Below are the transverse speed of sound, formation energy and shear modulus of 14 crystals that contain lutetium. None of these numbers are measured. They come from SevenNet-l3i5 calculations done in SevenNet. The mean atomic mass column comes from the chemical formula alone, not from the calculations.

| crystal | structure | mean atomic mass (u) | transverse speed of sound (km/s) | formation energy (eV/atom) | shear modulus (GPa) |
|---|---|---|---|---|---|
| LuTaSi2O8 | I-4m2 | 45.0 | 3.788 | −2.99 | 97 |
| Lu3Al4InO12 | R3 | 47.0 | 3.507 | −3.05 | 92 |
| LuAl4In3O12 | R3 | 41.0 | 3.758 | −2.50 | 91 |
| LuNbSi2O8 | I-4m2 | 37.7 | 4.003 | −2.89 | 90 |
| LuGaB4 | Cmmm | 48.0 | 3.263 | −0.34 | 84 |
| LuNbGe2O8 | I-4m2 | 45.1 | 3.510 | −2.30 | 77 |
| LuAlGa2O6 | Cm | 43.7 | 3.216 | −2.56 | 64 |
| LuTaO4 | Cmc2_1 | 70.0 | 2.482 | −3.20 | 53 |
| LuTaO4 | Pnc2 | 70.0 | 2.331 | −3.26 | 50 |
| LuYF6 | P2/m | 47.2 | 2.829 | −4.14 | 43 |
| LaLu2YO6 | Pm | 67.4 | 2.282 | −3.51 | 41 |
| LaLuTa2O8 | P2 | 67.0 | 2.184 | −3.25 | 40 |
| LaLuMgGe2 | Cmmm | 96.7 | 2.139 | −0.73 | 31 |
| CsLuSeS | P2/m | 104.7 | 1.982 | −1.75 | 23 |

If you compare transverse speeds of sound and shear moduli, the crystals with the higher transverse speeds of sound mostly also have the higher shear moduli. An example that does not fit is LuNbSi2O8 against Lu3Al4InO12: 4.003 km/s against 3.507 km/s in transverse speed of sound, but 90 GPa against 92 GPa in shear modulus, so the shear modulus of LuNbSi2O8 is lower. If you take only the 3 crystals that contain lanthanum, their mean transverse speed of sound is 2.202 km/s. For the others it is 3.152 km/s.